Calculated band gaps of crystals that contain copper

We consider 6 crystals that contain copper. Their band gaps were calculated at the HSE03 level with VASP and are listed in the table. The crystal structures had been relaxed with PBE+D3(BJ) before these calculations. The mean atomic mass in the table is not a result of the calculations but follows directly from the formula.

| crystal | structure | band gap (eV) | mean atomic mass (u) |
|---|---|---|---|
| CuAuBr2 | P-4m2 | 1.20 | 105 |
| AlCuI3Br | Cm | 1.40 | 92 |
| CuAgBr2 | P-4m2 | 1.95 | 83 |
| LiCuBr2 | P-4m2 | 3.27 | 58 |
| Na2CuBr2Cl | P3m1 | 3.16 | 51 |
| Li2CuBr2Cl | P3m1 | 3.81 | 45 |

Among these crystals, Li2CuBr2Cl has the largest band gap, 3.81 eV, and CuAuBr2 the smallest, 1.20 eV. The mean atomic mass and the band gap broadly move in opposite directions: a higher mean atomic mass usually goes with a smaller band gap. Compared with Na2CuBr2Cl, LiCuBr2 has a higher mean atomic mass (58 u versus 51 u) but a band gap that is larger (3.27 eV versus 3.16 eV), contrary to the general tendency. It should be kept in mind that these calculations do not establish whether every crystal listed can be made. Some exist only on paper.